## Crystals of two elements and their bulk modulus, maximum zone-centre phonon frequency without LO shift and mean nearest-neighbour distance

Listed here are 13 crystals of two elements together with their bulk modulus, maximum zone-centre phonon frequency without LO shift and mean nearest-neighbour distance, each value having been calculated at the PBEsol level in VASP 6.6.1.

| crystal | bulk modulus (GPa) | max. phonon at Γ, no LO shift (cm⁻¹) | mean nearest-neighbour distance (Å) |
|---|---|---|---|
| Rb3Sb (P6_3/mmc) | 11.14 | 92.7 | 3.66 |
| TiAl4 (I4/mmm) | 95.73 | 304.8 | 2.79 |
| Ni3Se2 (R32) | 124.64 | 284.5 | 2.34 |
| Ti2O3 (P-3m1) | 60.72 | 564.2 | 1.99 |
| TaB2 (P6_3/mmc) | 298.20 | 897.1 | 1.95 |
| Al2Cd (CdI2 type) | 72.87 | 267.7 | 2.87 |
| CuIr2 (I4/mcm) | 284.14 | 461.0 | 2.39 |
| Al7Sn (P4/mmm) | 68.94 | 309.3 | 2.85 |
| YSi (Cmcm) | 95.71 | 350.2 | 2.70 |
| NaHg3 (Cu3Au type) | 30.26 | 154.7 | 3.20 |
| Si11Ge (Pmm2) | 91.80 | 503.9 | 2.36 |
| MnW (CsCl type) | 289.92 | 153.9 | 2.57 |
| La2S3 (P-3m1) | 61.48 | 267.1 | 2.85 |

A higher maximum zone-centre phonon frequency without LO shift is usually accompanied by a smaller mean nearest-neighbour distance in this table. Not every crystal fits. Al7Sn has a higher maximum zone-centre phonon frequency without LO shift than MnW (309.3 cm⁻¹ against 153.9 cm⁻¹), but a larger mean nearest-neighbour distance (2.85 Å against 2.57 Å). At the upper end of the range of mean nearest-neighbour distances stands Rb3Sb with 3.66 Å, and at the lower end TaB2 with 1.95 Å.